The following table contains the maximum shift of a host atom and outward shift of the neighbours of 12 point defects in crystals that contain gallium. None of the values are measured. They were obtained from calculations with r2SCAN in GPAW 26.7.0.

```
crystal      crystal structure                                                    defect  max. shift of a host atom (Å)  mean outward shift of neighbours (Å)
LiGa                     Fd-3m                       Ga-on-Li antisite, cell of 32 atoms                           0.03                                 -0.01
Al5GaAs6                  Pmm2         Ga-on-As antisite (site 4 of 4), cell of 24 atoms                           0.07                                  0.06
SrGa2                   P6/mmm                              Ga vacancy, cell of 23 atoms                           0.08                                  0.08
Al2GaAs3                  P3m1                Al vacancy (site 1 of 2), cell of 23 atoms                           0.12                                 -0.08
MgGa3                 P6_3/mmc                              Mg vacancy, cell of 23 atoms                           0.14                                 -0.11
Li2GaRh                  F-43m                              Rh vacancy, cell of 31 atoms                           0.19                                 -0.02
Ga3AlAs4                  P3m1                As vacancy (site 4 of 4), cell of 31 atoms                           0.32                                 -0.12
Ga4Se3S                      –  Se-on-Ga antisite (site 4 of 4), sheet, cell of 32 atoms                           0.47                                  0.23
AlGa5As6                    Pm                As vacancy (site 4 of 6), cell of 23 atoms                           0.47                                 -0.13
AlGa2As3                  Imm2      As vacancy (next to 1 Al and 3 Ga), cell of 29 atoms                           0.59                                 -0.17
Ga2BAs3                   P3m1                               B vacancy, cell of 23 atoms                           0.63                                 -0.06
Al3Ga3SbAs5                 Cm         Sb-on-Al antisite (site 2 of 3), cell of 24 atoms                           0.94                                  0.25
```

The largest outward shift of the neighbours in the table belongs to the Sb-on-Al antisite in Al3Ga3SbAs5 (0.25 Å), while the As vacancy in AlGa2As3 has the smallest (-0.17 Å). For the crystals listed, the outward shift of the neighbours and the maximum shift of a host atom appear to vary independently of each other.